Computed degree of spin polarisation near the Fermi level and maximum atomic spin moment: crystals that contain ruthenium

The table lists degree of spin polarisation near the Fermi level and maximum atomic spin moment for 11 crystals that contain ruthenium, calculated with PBEsol in FLEUR MaX-R8.1. Prior to these runs, each structure was relaxed with r2SCAN. Unlike the other columns, the mean atomic mass follows from the formula alone. Some of these crystals exist only on paper, and calculations of this kind do not show which can be made.

```
crystal	structure	degree of spin polarisation (%)	max. spin moment of an atom (μB)	mean atomic mass (u)
Sr2HfRuO6	C2/m	96	1.25	55.1
CoRu7	P-6m2	3	1.24	95.8
AlCoRu	half-Heusler	11	1.64	62.3
RuBiO3	cubic perovskite	39	0.65	71.6
Hf2Ru3N5	I4/mmm	2	0.90	73.0
Sr2ZrRuO6	I4/m	96	1.21	46.4
Ni2Ru2SiGe	P4mm	22	0.58	70.0
Sr2HfRuO6	I4/m	96	1.22	55.1
CoPdPtRu	Pmmm	14	1.87	115.4
Ru3Pb2Se2	R-3m	31	0.35	125.1
SrRuO3	I4/mcm	21	1.03	47.3
```

The maximum atomic spin moment spans from 0.35 μB for Ru3Pb2Se2 to 1.87 μB for CoPdPtRu. No clear link between the mean atomic mass and the maximum atomic spin moment appears here. The 3 crystals that contain cobalt have a mean maximum atomic spin moment of 1.58 μB, the others one of 0.90 μB.